Listed: bulk modulus, mean nearest-neighbour distance and elastic constant C11 of 10 crystals that contain gallium. All values were calculated with PET-MAD-S 1.6 in UPET 0.3.1. Calculations of this kind do not show whether all of these crystals can be made. Some of them exist only on paper.

```
crystal	structure	bulk modulus (GPa)	mean nearest-neighbour distance (Å)	C11 (GPa)
Ga2CuGeN4	P-6m2	193.7	1.90	359.92
Al5GaP2N4	P3m1	147.4	1.97	233.19
Ga2InAg3C3	P-62m	107.0	2.08	207.64
Ga2InN3	P-3m1	223.6	2.16	413.03
AlGa2AsP2	P3m1	73.7	2.38	142.37
GaCuTeSe	P3m1	54.3	2.45	95.18
AlGa2Sb2P	P3m1	55.7	2.51	100.11
Ga3InSb2P2	R3m	58.5	2.51	105.78
AlGa4Sb3As2	R3m	54.8	2.54	101.70
GaSb	zinc blende	48.6	2.66	74.37
```

Mean nearest-neighbour distance: maximum for GaSb (2.66 Å), minimum for Ga2CuGeN4 (1.90 Å). A larger mean nearest-neighbour distance tends to go with a lower bulk modulus, though not in every case. An exception is Ga2InN3: its mean nearest-neighbour distance is larger than that of Al5GaP2N4 (2.16 Å against 1.97 Å), yet its bulk modulus is higher (223.6 GPa against 147.4 GPa).